## Table of surface energy and mean nearest-neighbour distance for films with (0001) faces

For 13 films with (0001) faces, surface energy and mean nearest-neighbour distance were calculated with PET-MAD-S 1.6 using UPET. The results are listed below.

| crystal | crystal structure | film | surface energy (J/m²) | mean nearest-neighbour distance (Å) |
|---|---|---|---|---|
| LaAu3(0001) | P6_3/mmc | 7.1 Å | 0.977 | 2.94 |
| Ti4Al3(0001) | P6_3/m | 9.0 Å | 1.799 | 2.72 |
| Ru(0001) | hcp | 10.7 Å | 2.747 | 2.60 |
| WPb2(0001) | P6_222 | 5.1 Å | 0.443 | 2.77 |
| Na3Bi(0001) | P6_3/mmc | 5.6 Å | 0.341 | 3.30 |
| MgGeO3(0001) | R-3 | 18.6 Å | 1.128 | 1.89 |
| TaGe2(0001) | P6_222 | 9.0 Å | 1.684 | 2.63 |
| Mg(0001) | hcp | 20.6 Å | 0.641 | 3.18 |
| BaSr4(0001) | R-3m | 17.2 Å | 0.364 | 4.26 |
| Fe(0001) | hcp | 3.8 Å | 3.037 | 2.27 |
| Cu3Sn(0001) | P6_3/mmc | 6.4 Å | 1.073 | 2.61 |
| Te(0001) | P3_121 | 9.9 Å | 0.428 | 2.78 |
| Mg2PtSn(0001) | P6_3/mmc | 12.6 Å | 1.081 | 2.73 |

The table shows a tendency for mean nearest-neighbour distance to be smaller where surface energy is higher. LaAu3(0001) and WPb2(0001) run against this tendency. LaAu3(0001) has the higher surface energy, 0.977 J/m² against 0.443 J/m², yet its mean nearest-neighbour distance is larger: 2.94 Å against 2.77 Å. Ti4Al3(0001) and MgGeO3(0001) also break the tendency. Ti4Al3(0001) has the higher surface energy of the two, 1.799 J/m² against 1.128 J/m², but its mean nearest-neighbour distance of 2.72 Å is larger than the 1.89 Å of MgGeO3(0001).